Table of crystals of space group I4mm that contain oxygen with computed minimum optical phonon frequency, density and volume per atom

We computed minimum optical phonon frequency, density and volume per atom with MACE-MPA-0 in MACE for 6 crystals of space group I4mm that contain oxygen, and the table gives the results. The mean atomic mass column is not a result of the calculations but follows from the formula.

| crystal | mean atomic mass (u) | min. optical phonon at Γ (cm⁻¹) | density (g/cm³) | volume per atom (Å³) |
|---|---|---|---|---|
| Ca4BiPO | 59.47 | 68 | 3.9 | 25.05 |
| Ca4BiAsO | 65.74 | 67 | 4.3 | 25.54 |
| Ca4BiSbO | 72.44 | 66 | 4.5 | 26.88 |
| GePb3O4 | 94.78 | 49 | 7.6 | 20.72 |
| SrZnOsO4 | 58.18 | -206 | 7.2 | 13.34 |
| NbWO5 | 50.96 | -302 | 4.4 | 19.19 |

If you compare crystals two at a time, the one with the higher minimum optical phonon frequency mostly also has the larger volume per atom. Look at Ca4BiPO and Ca4BiSbO to see that the rule is not strict: Ca4BiPO has a higher minimum optical phonon frequency (68 cm⁻¹ against 66 cm⁻¹), but a smaller volume per atom (25.05 Å³ against 26.88 Å³). The minimum optical phonon frequency runs from -302 cm⁻¹ for NbWO5 up to 68 cm⁻¹ for Ca4BiPO. The phonon table uses a common convention, where imaginary frequencies are written with a minus sign. Such a frequency means the structure cannot stay stable in this form.